The band gaps of crystals of space group Pa-3 that contain sulfur

We calculated the band gaps of 6 crystals of space group Pa-3 that contain sulfur with SCAN in VASP, and the results are listed below. All calculations start from crystal structures relaxed with PBEsol. We did not calculate the mean atomic mass. It is simply worked out from the chemical formula.

| crystal | mean atomic mass (u) | band gap (eV) |
|---|---|---|
| MnS2 | 39.7 | 0.00 |
| RhS2 | 55.7 | 0.00 |
| OsS2 | 84.8 | 0.18 |
| RuS2 | 55.1 | 0.82 |
| FeS2 | 40.0 | 0.83 |
| CdS2 | 58.8 | 1.61 |

For these crystals, the band gap and the mean atomic mass appear to vary independently of each other.